Computed density, volume per atom and formation energy for crystals that contain hafnium

Calculated with r2SCAN in VASP 6.6.1, the density, volume per atom and formation energy of 8 crystals that contain hafnium are summarized in the following table. Mean atomic masses were taken from the formulas and are not results of the calculations.

```
crystal             density (g/cm³)  mean atomic mass (u)  volume per atom (Å³)  formation energy (eV/atom)
LiHf2FeO6 (Amm2)               6.37                  51.6                  13.4                      -2.765
Zr3HfC2N2 (Cmmm)               8.43                  63.0                  12.4                      -1.597
Hf3NbSi8 (C222)                7.58                  71.1                  15.6                      -0.490
Hf3NbO8 (Amm2)                 9.64                  63.0                  10.9                      -3.544
HfTi3S8 (C2/m)                 4.04                  48.2                  19.8                      -1.469
KHf2BiSe6 (P4/mmm)             6.43                 107.9                  27.9                      -0.971
KLaHf2O6 (Fm-3m)               7.62                  63.1                  13.7                      -3.558
Hf3Nb3C2N4 (Cm)               10.89                  74.5                  11.4                      -1.424
```

The volume per atom ranges from 10.9 Å³ for Hf3NbO8 to 27.9 Å³ for KHf2BiSe6. Crystals with a larger volume per atom tend to have a lower density. Exceptions do occur. Hf3NbSi8 has a larger volume per atom than LiHf2FeO6 (15.6 Å³ against 13.4 Å³), yet its density is higher (7.58 g/cm³ against 6.37 g/cm³). In the comparison between Hf3NbSi8 and LiHf2FeO6, the larger volume per atom of Hf3NbSi8 is more than offset by its heavier atoms: 71.1 u on average against 51.6 u. Density being mean atomic mass divided by volume per atom, Hf3NbSi8 is the denser crystal. Of the crystals in the table, 3 contain niobium. Their mean volume per atom is 12.6 Å³, whereas that of the others is 17.4 Å³.